Below are the minimum direct gaps of 9 crystals that contain sulfur. These were computed, not measured. We used PBE+D3(BJ) as run in VASP. Before these calculations, the structures were relaxed with r2SCAN. The mean atomic mass in the table followed directly from each formula.

```
crystal    structure  mean atomic mass (u)  minimum direct gap (eV)
YbS        rock salt                   103                      2.7
Sr2SeS        P4/mmm                    72                      2.3
Ge4Se7S           C2                    73                      1.9
CdBiS2Br        C2/m                    93                      1.8
CdSbS2Br        C2/m                    76                      1.6
InCdS2Br        C2/m                    74                      1.5
Zn2BeTeS2       Imm2                    55                      1.5
Be4Se3S5          P1                    36                      0.9
Mg4Se3S5          P1                    41                      0.4
```

A higher mean atomic mass generally went with a larger minimum direct gap. This was a tendency, not a strict rule. CdSbS2Br went against this. Its mean atomic mass was higher than that of Sr2SeS (76 u against 72 u). Yet its minimum direct gap was smaller: 1.6 eV against 2.3 eV.